# Volume per atom and minimum direct gap across crystals that contain calcium

For 11 crystals that contain calcium, HSE06 calculations in VASP yield the volume per atom and minimum direct gap shown in the table. Unlike the other columns, the mean atomic mass follows from the formula rather than from the calculations.

| crystal | structure | volume per atom (Å³) | mean atomic mass (u) | minimum direct gap (eV) |
|---|---|---|---|---|
| Ca3SnO | Pm-3m | 22.6 | 51 | 0.4 |
| CaSe | CsCl type | 24.1 | 60 | 1.6 |
| CaAg2S2 | P-3m1 | 20.9 | 64 | 1.9 |
| Ca8Bi3PO2 | Amm2 | 25.6 | 72 | 1.9 |
| CaCu2O2 | I4_1/amd | 13.4 | 40 | 2.8 |
| Ca2PbO4 | I4/mmm | 15.0 | 50 | 3.4 |
| SrCaSn2O6 | P4/mmm | 13.2 | 46 | 3.4 |
| CaSn2PbO6 | P4/mmm | 13.2 | 58 | 3.5 |
| CaTiO3 | I4/mcm | 11.1 | 27 | 3.8 |
| Ca2ScTaO6 | Fm-3m | 12.9 | 40 | 4.8 |
| Ca4ClF7 | Pm | 15.9 | 27 | 7.4 |

A larger minimum direct gap usually goes with a smaller volume per atom in this set. One exception is Ca4ClF7 compared with SrCaSn2O6. Its minimum direct gap is larger (7.4 eV against 3.4 eV), while its volume per atom is larger (15.9 Å³ against 13.2 Å³). Ca3SnO and Ca8Bi3PO2 form another counterexample. Ca8Bi3PO2 carries the larger minimum direct gap of the two, 1.9 eV to 0.4 eV, yet Ca8Bi3PO2 ends up with a larger volume per atom, 25.6 Å³ versus 22.6 Å³. Ca8Bi3PO2 has the largest volume per atom in the table, at 25.6 Å³, and CaTiO3 the smallest, at 11.1 Å³.